# Computed electron affinity, band gap and ionisation energy for a set of films that contain sodium

The following data cover 15 films that contain sodium. For each crystal they give the electron affinity, band gap and ionisation energy, calculated with HSE06@PBE in GPAW. All calculations start from structures that had been relaxed with LDA.

\begin{tabular}{lrrrrr}
\hline
crystal & crystal structure & film & electron affinity (eV) & band gap (eV) & ionisation energy (eV) \\
\hline
NaSnP(11-20) & P6\_3mc & 7.7 Å & 2.4 & 1.65 & 4.00 \\
NaAg2SbS4(100) & I-42m & 9.1 Å & 4.0 & 2.04 & 6.06 \\
KNa2AgH4(110) & – & 10 Å, Ag at the surface & 2.6 & 2.19 & 4.82 \\
KNa2TlH4(110) & – & 10 Å, Tl at the surface & 1.6 & 2.19 & 3.80 \\
NaYAsBr(11-20) & R3m & 16.5 Å & 2.3 & 2.32 & 4.58 \\
RbKNa2H4(110) & – & 10 Å, Rb at the surface & 0.6 & 3.23 & 3.83 \\
Na2S(110) & antifluorite & 11.3 Å & 2.1 & 3.26 & 5.33 \\
Na4Br2O(001) & I4/mmm & 7.3 Å & 1.7 & 3.77 & 5.47 \\
KNaH2(110) & – & 10 Å, K at the surface & 0.7 & 3.80 & 4.48 \\
NaNbO3(11-20) & R3c & 10.8 Å & 3.2 & 4.55 & 7.72 \\
Na2BrCl(11-20) & R-3m & 4.0 Å & 1.8 & 5.33 & 7.14 \\
NaLiNb2O6(0001) & – & 9 Å, Na at the surface & 0.5 & 5.53 & 6.02 \\
NaCNO(11-20) & R3m & 6.9 Å & 1.3 & 5.93 & 7.18 \\
Na2SO4(010) & Fddd & 11.9 Å & 1.5 & 6.37 & 7.85 \\
NaF(001) & rock salt & 9.0 Å & 0.8 & 7.83 & 8.65 \\
\hline
\end{tabular}

Across the table, the band gap is largest for NaF(001) and smallest for NaSnP(11-20). The two values are 7.83 eV and 1.65 eV. Crystals with a higher ionisation energy tend to have a larger band gap. The trend does not hold for NaAg2SbS4(100) relative to KNaH2(110). The ionisation energy is higher for NaAg2SbS4(100) (6.06 eV) than for KNaH2(110) (4.48 eV). The band gap of NaAg2SbS4(100) (2.04 eV) is nonetheless smaller than that of KNaH2(110) (3.80 eV). The ionisation energy is almost identical for NaAg2SbS4(100) (6.06 eV) and NaLiNb2O6(0001) (6.02 eV). The band gap, by contrast, is 2.04 eV for NaAg2SbS4(100) and 5.53 eV for NaLiNb2O6(0001).